**Results for films that contain palladium: density of states near the Fermi level and work function**

For 10 films that contain palladium, density of states near the Fermi level and work function were calculated with PBE using SIESTA. The results are given below. Structures used here come from an earlier relaxation with PBEsol.

```
crystal,crystal structure,film,DOS within 0.2 eV of the Fermi level (states/eV per atom),work function (eV)
Ni5Pd(100),–,"8 Å, Ni at the surface",1.670,4.062
Au2Pd3(001),–,"10 Å, Au at the surface",1.193,4.969
TiAlPd2(110),–,"9 Å, Ti at the surface",0.741,3.664
TiPdGe(10-10),P-62m,15.1 Å,0.722,4.242
CoPdO2(11-20),R-3m,5.6 Å,0.685,4.595
BaPd2As2(100),I4/mmm,4.5 Å,0.546,3.078
PdPtSn8(100),C222,12.9 Å,0.512,4.025
Ga2Pd4BiSb(100),–,"7 Å, Bi at the surface",0.409,4.130
SrLaPd4As4(010),C2/m,4.3 Å,0.405,3.841
Ag2Pd(100),C2/m,9.2 Å,0.306,4.588
```

The work function ranges from 3.078 eV for BaPd2As2(100) to 4.969 eV for Au2Pd3(001). Sorting the entries by density of states near the Fermi level does not produce any clear trend in work function.